### Crystals of space group P3m1: band gaps

This exercise uses 16 crystals of space group P3m1. Their band gaps come from calculations with PBE0 in PySCF 2.15.1. The structures used here come from an earlier relaxation with PBE. Note the mean atomic mass column. It is taken from the formula, not from the calculations.

```
crystal,mean atomic mass (u),band gap (eV)
ScAlN2,24.99,5.131
ScBN2,20.95,3.971
ScGaN2,35.67,3.867
ScInN2,46.95,2.955
ScInPN,51.19,2.187
YGaP2,55.14,2.088
GaInN2,53.14,1.831
Al2InSb3,89.01,1.752
Cd2TeSe,107.85,1.450
Si3Sn,50.74,1.225
YGaSb2,100.54,1.217
Si2Sn,58.29,1.177
In3SbAsP,95.35,0.000
Ga3SbAsP,72.80,0.000
Cd2AsCl,83.80,0.000
SiGe2Sn3,88.25,0.000
```

Going down the group in ScBN2 3.971 eV, ScAlN2 5.131 eV, ScGaN2 3.867 eV, ScInN2 2.955 eV, the band gap does not follow a single trend. The mean atomic mass and the band gap mostly move in opposite ways. A crystal with a higher mean atomic mass usually has a smaller band gap.

Cd2TeSe has a higher mean atomic mass than Ga3SbAsP (107.85 u against 72.80 u). Yet its band gap is larger: 1.450 eV against 0.000 eV. Now group the crystals. Those that contain scandium number 5. Their band gap averages 3.622 eV, against 0.976 eV for the others. The calculations say nothing about whether each crystal can actually be made. Some of them exist only on paper.